Calculated distance to the site's neighbours and substitution energy of point defects in crystals that contain phosphorus

Calculated distance to the site's neighbours and substitution energy are given below for 12 point defects in crystals that contain phosphorus. All values were obtained with PBEsol using GPAW.

```
crystal	crystal structure	defect	mean distance to neighbours (Å)	substitution energy (eV)
Al3SbAsP	P3m1	Sn-doped, cell of 24 atoms	2.593	1.964
Zn2SiGeP4	I-4	B-doped, cell of 32 atoms	2.017	1.160
AlInP2	R3m	Sn-doped, cell of 28 atoms	2.665	2.212
CdGeP2	I-42d	Tl-doped, cell of 32 atoms	2.621	1.276
NbP	I4_1md	Se-doped, cell of 36 atoms	2.569	0.479
AlIn3P4	R3m	Fe-doped, cell of 32 atoms	2.364	2.345
BaIr2P2	I4/mmm	S-doped, cell of 25 atoms	2.470	0.880
As3P	R-3m	Bi-doped, cell of 32 atoms	2.752	0.358
MoP	WC type	S-doped, cell of 36 atoms	2.434	0.423
Al3InP4	P-4m2	Pb-doped, cell of 32 atoms	2.668	1.615
AlP	wurtzite	Pb-doped, cell of 36 atoms	2.646	2.361
AlBP2	P-4m2	Si-doped, cell of 32 atoms	2.067	1.414
```

Within this set, the distance to the site's neighbours and the substitution energy vary largely independently of each other. In terms of substitution energy, Pb-doped AlP comes top with 2.361 eV and Bi-doped As3P bottom with 0.358 eV. Averaged over the 6 crystals that contain aluminium, the substitution energy is 1.985 eV, compared with 0.763 eV for the others.

Defect energies are given for neutral defects, with atoms exchanged with the pure elements.